What follows is a table of net spin moment per atom and formation energy for 6 crystals of space group C2, all of it calculated with PBE in VASP.

| crystal | net moment per atom (μB) | formation energy (eV/atom) |
|---|---|---|
| ZrHfTi2Cr2N6 | 0.4 | -1.285 |
| Li8V2SbAsO12 | 0.2 | -1.983 |
| YTiTa2O8 | 0.1 | -2.984 |
| Ca2Fe2Ge | 0.0 | 0.023 |
| CoCu2SnTe4 | 0.0 | -0.076 |
| Mg3Mn3In2 | 0.0 | 0.154 |

Crystals with a higher formation energy mostly turn out to have a smaller net spin moment per atom. ZrHfTi2Cr2N6 and YTiTa2O8 break the pattern. With -1.285 eV/atom, ZrHfTi2Cr2N6 has the higher formation energy (against -2.984 eV/atom for YTiTa2O8), while its net spin moment per atom of 0.4 μB is larger than the 0.1 μB of YTiTa2O8.